**Crystals that contain sulfur compared by band gap and mean nearest-neighbour distance**

The table lists the band gap and mean nearest-neighbour distance of 8 crystals that contain sulfur, calculated with r2SCAN+rVV10 in VASP.

```
crystal,structure,band gap (eV),mean nearest-neighbour distance (Å)
HS,P4_12_12,3.83,1.3558
Cu4SO,P-43m,1.43,1.8850
GeSnS3,P2_1/c,1.64,2.2965
Au3AsSeS2,Cm,0.46,2.3367
W3MoS8,P-6m2,0.95,2.4075
Mo2PS2,R-3m,0.00,2.4088
HfPtS4,P-3m1,0.95,2.4621
Bi2Se2S,R-3m,0.57,2.8736
```

The largest band gap in the table belongs to HS (3.83 eV), the smallest to Mo2PS2 (0.00 eV). Broadly, a larger mean nearest-neighbour distance goes with a smaller band gap in this set. Compare HfPtS4 and Au3AsSeS2: HfPtS4 has the larger mean nearest-neighbour distance, 2.4621 Å against 2.3367 Å, yet its band gap of 0.95 eV is larger than the 0.46 eV found for Au3AsSeS2. Here too the tendency fails, for Bi2Se2S and Mo2PS2. Bi2Se2S has the larger mean nearest-neighbour distance (2.8736 Å against 2.4088 Å), and still its band gap is larger (0.57 eV against 0.00 eV for Mo2PS2).